For 9 crystals of three elements, the table gives the formation energy, degree of spin polarisation near the Fermi level and mean nearest-neighbour distance as calculated with r2SCAN in VASP 6.6.1.

| crystal | formation energy (eV/atom) | degree of spin polarisation (%) | mean nearest-neighbour distance (Å) |
|---|---|---|---|
| NbCo2Ir (Heusler) | -0.14 | 15 | 2.608 |
| Al4Co2Pt (Cm) | -0.54 | 21 | 2.483 |
| LuInCo2 (Pmma) | -0.30 | 38 | 2.569 |
| AlFe6Si (R-3m) | -0.18 | 55 | 2.428 |
| FeNi6Pd (P4/mmm) | -0.04 | 67 | 2.480 |
| FeCo2Pt (Heusler) | -0.12 | 68 | 2.542 |
| Nd2NiO4 (I4/mmm) | -2.84 | 76 | 2.146 |
| LaMnO3 (cubic perovskite) | -3.02 | 100 | 2.111 |
| NaNiO2 (R-3m) | -1.42 | 100 | 2.060 |

A larger mean nearest-neighbour distance mostly goes with a lower degree of spin polarisation near the Fermi level. One exception is FeCo2Pt, whose mean nearest-neighbour distance (2.542 Å) is larger than that of AlFe6Si (2.428 Å) while its degree of spin polarisation near the Fermi level (68 %) is higher than that of AlFe6Si (55 %). A pair with similar mean nearest-neighbour distance but clearly different degree of spin polarisation near the Fermi level is Al4Co2Pt (2.483 Å, 21 %) and FeNi6Pd (2.480 Å, 67 %).